Below are the Poisson's ratio, elastic constant C44 and shear modulus of 12 crystals of space group P3m1 that contain carbon. All values were calculated with SevenNet-l3i5 using SevenNet 0.13.0.

<table>
<tr><th>crystal</th><th>Poisson's ratio</th><th>C44 (GPa)</th><th>shear modulus (GPa)</th></tr>
<tr><td>Si3Pb4C</td><td>0.38</td><td>7</td><td>11.8</td></tr>
<tr><td>TiMo2SiC4</td><td>0.43</td><td>12</td><td>28.4</td></tr>
<tr><td>SiC</td><td>0.38</td><td>16</td><td>46.0</td></tr>
<tr><td>Hf3Al2W3C4</td><td>0.38</td><td>46</td><td>43.6</td></tr>
<tr><td>TiTa2V5C4</td><td>0.33</td><td>71</td><td>77.3</td></tr>
<tr><td>HfMoC</td><td>0.33</td><td>79</td><td>81.5</td></tr>
<tr><td>NbVCN</td><td>0.36</td><td>92</td><td>102.1</td></tr>
<tr><td>Nb5MoC3N3</td><td>0.33</td><td>102</td><td>106.9</td></tr>
<tr><td>Ta2VCN2</td><td>0.31</td><td>110</td><td>137.3</td></tr>
<tr><td>HfWCN</td><td>0.35</td><td>116</td><td>105.0</td></tr>
<tr><td>Hf3Ti3Si2C4</td><td>0.26</td><td>119</td><td>102.8</td></tr>
<tr><td>HfNbCN</td><td>0.30</td><td>125</td><td>133.8</td></tr>
</table>

Where the shear modulus is higher, the elastic constant C44 is usually higher too. Compare Nb5MoC3N3 with Hf3Ti3Si2C4. The shear modulus is higher for Nb5MoC3N3 (106.9 GPa against 102.8 GPa), but the elastic constant C44 of Nb5MoC3N3 is lower (102 GPa against 119 GPa). Of the crystals in the table, HfNbCN has the highest elastic constant C44, at 125 GPa, and Si3Pb4C the lowest, at 7 GPa. If we take only the 5 crystals that contain nitrogen, their mean elastic constant C44 is 109 GPa, while the rest of the table averages 50 GPa.